This table contains outward shift of the neighbours, maximum shift of a host atom and maximum gap near the Fermi level of 14 point defects in crystals that contain oxygen. The values come from LDA calculations run in VASP 6.6.1.

```
crystal	crystal structure	defect	mean outward shift of neighbours (Å)	max. shift of a host atom (Å)	max. gap near the Fermi level (eV)
SiGeSn2O8	Cmm2	O vacancy (site 3 of 4), cell of 23 atoms	-0.066	0.4	1.479
PbTiO3	P4mm	Ti vacancy, cell of 29 atoms	0.250	1.2	0.746
RbKSn2O3	R-3m	K-on-Rb antisite, cell of 28 atoms	-0.074	0.1	0.858
SiGeN2O	Cc	Ge-on-Si antisite, cell of 30 atoms	0.094	0.2	3.801
CsKO	half-Heusler	K-on-Cs antisite, cell of 48 atoms	-0.184	0.2	1.738
MgZnO2	P3m1	Zn vacancy, +1.5% biaxial strain in the (0001) plane, cell of 35 atoms	0.277	0.6	2.053
WO3	P-42_1m	W vacancy, cell of 31 atoms	-0.352	2.3	1.016
ZrHfO4	Pc	Hf-on-Zr antisite, cell of 24 atoms	-0.015	0.0	3.755
LaYO3	P3m1	La-on-Y antisite, cell of 30 atoms	0.075	0.1	3.946
HfO2	P4_2/nmc	Hf vacancy, +2.25% biaxial strain in the (001) plane, cell of 23 atoms	0.128	0.2	3.633
NaTaO3	P4/mbm	Na vacancy, cell of 29 atoms	0.080	0.1	2.334
Mg2PtO4	Imma	O vacancy (next to 2 Mg and 2 Pt), cell of 27 atoms	-0.007	0.1	0.585
SiO2	I-42d	Si vacancy, cell of 23 atoms	-0.131	0.3	4.067
TiO2	Pbcn	O vacancy, cell of 23 atoms	0.112	0.2	2.447
```

Sorting the entries by maximum shift of a host atom does not produce any clear trend in maximum gap near the Fermi level. The Si vacancy in SiO2 has the largest maximum gap near the Fermi level, at 4.067 eV. The O vacancy in Mg2PtO4 has the smallest, at 0.585 eV.